Each row gives one of 12 crystals that contain magnesium. The columns hold the mean nearest-neighbour distance, Debye temperature and bulk modulus, as calculated with MACE-MPA-0 in MACE 0.3.16. The calculations say nothing about whether these crystals can be made. Some have only been computed.

| crystal | mean nearest-neighbour distance (Å) | elastic Debye temperature (K) | bulk modulus (GPa) |
|---|---|---|---|
| MgSiN2 (R3m) | 1.796 | 676.1 | 141 |
| MgSi2B2 (Pnnm) | 2.106 | 619.9 | 115 |
| MgZn2Cd2O5 (C2/m) | 2.149 | 421.6 | 142 |
| Mg3Zn2CdO6 (Pm) | 2.009 | 415.2 | 108 |
| Mg2Zn5CdO8 (Cm) | 2.008 | 378.6 | 116 |
| Mg2SiSnP4 (I-4) | 2.370 | 370.9 | 77 |
| MgS (zinc blende) | 2.471 | 364.9 | 57 |
| MgAl7 (P-6m2) | 2.851 | 332.5 | 71 |
| Mg3Cd5O8 (P3m1) | 2.090 | 302.1 | 92 |
| Mg3B2Se6 (Pnnm) | 2.174 | 276.5 | 46 |
| MgZn2TeS2 (Imm2) | 2.454 | 253.1 | 51 |
| Mg2CdHg3O6 (C2/m) | 2.059 | 241.5 | 87 |

MgAl7 has the largest mean nearest-neighbour distance in the table, at 2.851 Å. MgSiN2 has the smallest, at 1.796 Å. In this table, the mean nearest-neighbour distance tends to be smaller where the bulk modulus is higher. MgZn2Cd2O5 and Mg3Zn2CdO6 do not fit the tendency. The bulk modulus is 142 GPa for MgZn2Cd2O5 and 108 GPa for Mg3Zn2CdO6. The mean nearest-neighbour distance is 2.149 Å for MgZn2Cd2O5 and 2.009 Å for Mg3Zn2CdO6, so the mean nearest-neighbour distance of MgZn2Cd2O5 is larger.